Calculated density of states near the Fermi level and mean nearest-neighbour distance for a set of films with (110) faces

Here are the calculated density of states near the Fermi level and mean nearest-neighbour distance for 9 films with (110) faces, obtained with PBEsol in SIESTA 5.4.2.

| crystal | crystal structure | film | DOS within 0.2 eV of the Fermi level (states/eV per atom) | mean nearest-neighbour distance (Å) |
|---|---|---|---|---|
| NaBi(110) | P4/mmm | 4.8 Å | 0.30 | 3.204 |
| Ti2In3N5(110) | – | 8 Å, Ti at the surface | 0.50 | 2.121 |
| ScAg(110) | CsCl type | 7.2 Å | 1.15 | 2.855 |
| Ca(110) | – | 10 Å, Ca at the surface | 1.02 | 3.698 |
| MnO(110) | – | 9 Å, Mn at the surface | 0.57 | 2.104 |
| Ni4Au2SiSn(110) | – | 9 Å, Si at the surface | 0.71 | 2.466 |
| Mn2CoO3(110) | – | 9 Å, Co at the surface | 0.69 | 2.028 |
| PdBi2(110) | C2/m | 8.2 Å | 0.54 | 2.786 |
| Ni4Au2SnBi(110) | – | 9 Å, Bi at the surface | 0.66 | 2.586 |

The density of states near the Fermi level ranges from 0.30 states/eV per atom for NaBi(110) to 1.15 states/eV per atom for ScAg(110). Across these crystals, the density of states near the Fermi level says little about the mean nearest-neighbour distance. Of the crystals, 3 contain bismuth. Their mean density of states near the Fermi level is 0.50 states/eV per atom, that of the others 0.77 states/eV per atom.